We start with 10 crystals of space group Pm-3m that contain sulfur. Their lattice parameter a, Debye temperature and Poisson's ratio were calculated with r2SCAN in the unnamed plane-wave code, and the table shows the results.

| crystal | a (Å) | elastic Debye temperature (K) | Poisson's ratio |
|---|---|---|---|
| Yb4SeS3 | 5.6292 | 296 | 0.180 |
| Sr4Te3S | 6.5669 | 235 | 0.233 |
| Sr4TeS3 | 6.2386 | 295 | 0.228 |
| SnPb3S4 | 5.9413 | 239 | 0.268 |
| Cd4S3O | 5.2978 | 320 | 0.304 |
| Pb4SeS3 | 6.0328 | 221 | 0.266 |
| Lu3PbS4 | 5.5273 | 269 | 0.295 |
| Yb4Se3S | 5.7614 | 268 | 0.187 |
| Sn3PbS4 | 5.8542 | 268 | 0.270 |
| Pb4Se3S | 6.1337 | 208 | 0.264 |

Of all the crystals in the table, Sr4Te3S has the largest lattice parameter a, at 6.5669 Å, and Cd4S3O the smallest lattice parameter a, at 5.2978 Å. Crystals with a larger lattice parameter a tend to have a lower Debye temperature, although the trend is not strict. Look at Sr4TeS3 and SnPb3S4 to see that the rule is not strict: Sr4TeS3 has a larger lattice parameter a (6.2386 Å against 5.9413 Å), but a higher Debye temperature (295 K against 239 K).